## Table of formation energy and isotopically pure lattice thermal conductivity at 300 K, crystals that contain indium

Below are the formation energy and isotopically pure lattice thermal conductivity at 300 K of 15 crystals that contain indium, each obtained from a PBEsol calculation in the unnamed code.

```
crystal       structure  formation energy (eV/atom)  lattice thermal conductivity at 300 K, single isotopes (W/(m K))
Al5InP6            C222                       −0.51                                                                26
AlGaIn2N4           R3m                       −0.41                                                                65
AlIn2P3            P3m1                       −0.31                                                                31
Ga3In2P5            R3m                       −0.30                                                                29
AlIn3As2P2          R3m                       −0.26                                                                18
GaIn2As2P         I-4m2                       −0.22                                                                22
GaIn6P7             R3m                       −0.22                                                                34
Ga4In2Sb3As3       P3m1                       −0.17                                                                13
GaIn2SbAs2         P3m1                       −0.12                                                                 8
AlGa2In2Sb5       I-4m2                       −0.09                                                                11
Al3GaIn2Sb6        P3m1                       −0.08                                                                10
AlGa2In2Sb5         R3m                       −0.08                                                                10
Al2In3Sb5           R3m                       −0.08                                                                10
AlInBAs3             Cm                       −0.07                                                                20
GaIn2Bi3          I-4m2                        0.06                                                                 3
```

GaIn2Bi3 sits at the bottom in isotopically pure lattice thermal conductivity at 300 K with 3 W/(m K). AlGaIn2N4 sits at the top with 65 W/(m K). Where the formation energy is higher, the isotopically pure lattice thermal conductivity at 300 K is usually lower. AlInBAs3 has a higher formation energy than GaIn2SbAs2 (−0.07 eV/atom against −0.12 eV/atom). Its isotopically pure lattice thermal conductivity at 300 K is nevertheless higher: 20 W/(m K) against 8 W/(m K). GaIn6P7 and Al5InP6 also go against the tendency. The formation energy of GaIn6P7 is higher (−0.22 eV/atom vs. −0.51 eV/atom), but its isotopically pure lattice thermal conductivity at 300 K (34 W/(m K)) is higher than that of Al5InP6 (26 W/(m K)). Of the listed crystals, 6 contain antimony. Their mean isotopically pure lattice thermal conductivity at 300 K is 10 W/(m K), against 28 W/(m K) for the remainder.

Not all crystals here are known to be makeable. Some exist only as calculated structures.